Here the calculated elastic constant C11, Young's modulus and band gap are shown for 7 crystals that contain tellurium. The values come from BEEF-vdW calculations carried out in VASP 6.6.1.

| crystal | structure | C11 (GPa) | Young's modulus (GPa) | band gap (eV) |
|---|---|---|---|---|
| BeTe | zinc blende | 95 | 97 | 2.18 |
| AlCuTe2 | I-42d | 67 | 59 | 1.06 |
| MgSnPbTe3 | P3m1 | 64 | 53 | 0.27 |
| AlAgTe2 | I-42d | 53 | 40 | 1.11 |
| Mg2Al2Te2S3 | P-3m1 | 81 | 34 | 2.38 |
| ScAuTe2 | R-3m | 41 | 26 | 0.32 |
| CaTe | zinc blende | 27 | 12 | 3.12 |

- In this table, a higher elastic constant C11 mostly goes along with a higher Young's modulus.
- This does not hold for Mg2Al2Te2S3 and MgSnPbTe3. Although Mg2Al2Te2S3 has the higher elastic constant C11 of the two (81 GPa against 64 GPa), its Young's modulus is lower, at 34 GPa against 53 GPa.
- The elastic constant C11 ranges from 27 GPa for CaTe to 95 GPa for BeTe.